## Crystals of space group P4/mmm: densities

Calculated with LDA in GPAW: densities of 16 crystals of space group P4/mmm. No calculation went into the mean atomic mass. It is taken from the formula.

| crystal | mean atomic mass (u) | density (g/cm³) |
|---|---|---|
| CaTiSO2 | 30 | 3.6 |
| Mg2GePBr3 | 56 | 4.2 |
| LiAs | 41 | 4.4 |
| CsPbBr2Cl | 107 | 4.8 |
| Mg2TaAlO6 | 35 | 5.4 |
| Y6AlPbC2 | 79 | 6.0 |
| Al4Ni2AgRu | 54 | 7.1 |
| CaTaNO2 | 53 | 7.2 |
| SnPbTeS | 121 | 7.2 |
| LuBi2IO4 | 98 | 9.5 |
| NbAlRh2 | 81 | 9.7 |
| Ga2CoRu | 75 | 10.2 |
| TaAlCo6 | 70 | 10.7 |
| InPd6Pb | 120 | 12.8 |
| TaRu | 141 | 15.5 |
| IrRu | 147 | 18.2 |

IrRu has the highest density in the table, 18.2 g/cm³. CaTiSO2 has the lowest, 3.6 g/cm³. Crystals with a higher mean atomic mass mostly have a higher density as well. CsPbBr2Cl and TaAlCo6 go against this. CsPbBr2Cl has the higher mean atomic mass (107 u against 70 u), yet its density is lower: 4.8 g/cm³ against 10.7 g/cm³. Despite heavier atoms, CsPbBr2Cl is the less dense one. Its volume per atom is 36.9 Å³, compared with 10.9 Å³ in TaAlCo6, and since density is mean atomic mass divided by volume per atom, that settles it. The same break shows for SnPbTeS against Ga2CoRu. With the higher mean atomic mass, 121 u against 75 u, SnPbTeS still has a density that is lower, 7.2 g/cm³ against 10.2 g/cm³. Why is SnPbTeS less dense than Ga2CoRu when its atoms are heavier? Its volume per atom is 28.0 Å³, against 12.2 Å³. Density is mean atomic mass divided by volume per atom, so the extra room accounts for it. Averaged over the 4 crystals that contain ruthenium, the density comes to 12.8 g/cm³. Over the others it comes to 7.1 g/cm³.